# Computed density and volume per atom of some crystals of space group P6/mmm that contain cadmium

The table below lists the density and volume per atom of 6 crystals of space group P6/mmm that contain cadmium, as calculated with r2SCAN in VASP. The mean atomic mass follows from the formula of each crystal and is not among the calculated results.

| crystal | density (g/cm³) | mean atomic mass (u) | volume per atom (Å³) |
|---|---|---|---|
| CdCu5 | 8.638 | 71.7 | 13.78 |
| CaZn10Cd | 6.656 | 67.2 | 16.76 |
| CdN2 | 4.381 | 46.8 | 17.74 |
| CaCd2 | 5.664 | 88.3 | 25.89 |
| Cd2Bi | 9.105 | 144.6 | 26.37 |
| CaIn10Cd | 6.278 | 108.4 | 28.67 |

As a rule, though not always, the crystals whose mean atomic mass is higher are also those whose volume per atom is larger. Not every pair fits, however. For CdCu5 and CdN2 the mean atomic mass is 71.7 u and 46.8 u, and the volume per atom is 13.78 Å³ and 17.74 Å³, so the higher mean atomic mass here goes with the smaller volume per atom. Of all the crystals listed, CaIn10Cd has the largest volume per atom (28.67 Å³) and CdCu5 the smallest (13.78 Å³).